Table of band gaps for crystals of two elements

Below are calculated band gaps for 9 crystals of two elements. Method: r2SCAN0, program: the unnamed code. Mean atomic mass is listed for reference. It follows from the formula.

```
crystal,structure,mean atomic mass (u),band gap (eV)
HfOs,CsCl type,184.4,1.62
TlCl,CsCl type,119.9,3.79
PbS,zinc blende,119.6,2.01
HfN,NiAs type,96.2,0.00
Ba2N,R-3m,96.2,0.00
AgCl,CsCl type,71.7,3.15
CaSe,rock salt,59.5,3.97
Na2S,antifluorite,26.0,4.50
ScF3,ReO3 type,25.5,10.19
```

- With mean atomic mass values of 26.0 u and 25.5 u, Na2S and ScF3 are almost level. Their band gap is not, at 4.50 eV for Na2S and 10.19 eV for ScF3.
- As a rule, though with exceptions, the band gap is smaller where the mean atomic mass is higher.
- TlCl and HfN go against this. TlCl has the higher mean atomic mass of the two (119.9 u against 96.2 u), yet its band gap is larger: 3.79 eV against 0.00 eV.